Table of Poisson's ratio and elastic constant C33 for crystals that contain aluminium

This table reports the Poisson's ratio and elastic constant C33 of 7 crystals that contain aluminium, calculated with MACE-MPA-0 using MACE.

| crystal | structure | Poisson's ratio | C33 (GPa) |
|---|---|---|---|
| AlW4C3 | P6_3/mmc | 0.329 | 383.2 |
| AlInO3 | R3m | 0.297 | 305.5 |
| Sc3AlO6 | R-3 | 0.291 | 284.2 |
| YAlN2 | P-6m2 | 0.314 | 255.2 |
| Al2RuB6 | R-3m | 0.403 | 250.9 |
| AlB2PN2 | I-4m2 | 0.257 | 236.8 |
| HfAlCoRh | P4mm | 0.366 | 213.9 |

At the upper end of the range of Poisson's ratio lies Al2RuB6 with 0.403, and at the lower end AlB2PN2 with 0.257. Within this set, the elastic constant C33 does not follow the Poisson's ratio in any obvious way.